Computed values of densities of states near the Fermi level for crystals that contain sodium

Calculations with SCAN in VASP were carried out for 8 crystals that contain sodium. The table gives the resulting densities of states near the Fermi level. All calculations start from geometries relaxed with PBEsol. The mean atomic mass is not a product of the calculations. It is fixed by the chemical formula.

| crystal | structure | DOS within 0.2 eV of the Fermi level (states/eV per atom) | mean atomic mass (u) |
|---|---|---|---|
| Na6SiSe | P-6m2 | 0.22 | 30.62 |
| NaLiFe2P2 | P4mm | 0.40 | 33.93 |
| Na6GeSe | P-6m2 | 0.23 | 36.19 |
| NaMoSO | R3m | 0.37 | 41.75 |
| NaLiGe2 | Imm2 | 0.11 | 43.80 |
| Na2AlTlCl6 | P4/mmm | 0.05 | 49.00 |
| Na3In3P2 | Pmmm | 0.44 | 59.42 |
| NaAu4Bi2 | R-3m | 0.27 | 175.55 |

No clear relation between the density of states near the Fermi level and the mean atomic mass is apparent in this table. Of the crystals in the table, Na3In3P2 has the highest density of states near the Fermi level (0.44 states/eV per atom) and Na2AlTlCl6 the lowest (0.05 states/eV per atom).